# Iron vacancies: calculated maximum shift of a host atom and outward shift of the neighbours

The table lists the maximum shift of a host atom and outward shift of the neighbours of 9 iron vacancies, calculated with PET-OMat-S in UPET 0.3.1.

| crystal | crystal structure | defect | max. shift of a host atom (Å) | mean outward shift of neighbours (Å) |
|---|---|---|---|---|
| FeP2 | Pnnm | Fe vacancy, cell of 23 atoms | 0.17 | −0.06 |
| Fe3Sn | P6_3/mmc | Fe vacancy, cell of 23 atoms | 0.12 | −0.02 |
| FeSi | P2_13 | Fe vacancy, cell of 31 atoms | 0.15 | −0.04 |
| LiLa2FeO6 | R-3 | Fe vacancy, cell of 39 atoms | 0.25 | 0.10 |
| Fe12PdPt3 | I4/mmm | Fe vacancy (next to 8 Fe and 4 Pt), cell of 31 atoms | 0.08 | −0.04 |
| FeBO3 | R-3c | Fe vacancy, cell of 39 atoms | 0.24 | 0.19 |
| Fe3Ge | Cu3Au type | Fe vacancy, cell of 31 atoms | 0.04 | −0.03 |
| Fe3Co2Ni | P4/mmm | Fe vacancy (next to 8 Co and 6 Fe), cell of 23 atoms | 0.07 | −0.02 |
| FeTe2 | Pnnm | Fe vacancy, cell of 23 atoms | 0.05 | 0.02 |

The Fe vacancy in LiLa2FeO6 has the largest maximum shift of a host atom in the set, 0.25 Å, while the Fe vacancy in Fe3Ge has the smallest maximum shift of a host atom, 0.04 Å. The maximum shift of a host atom and the outward shift of the neighbours appear unrelated across these crystals.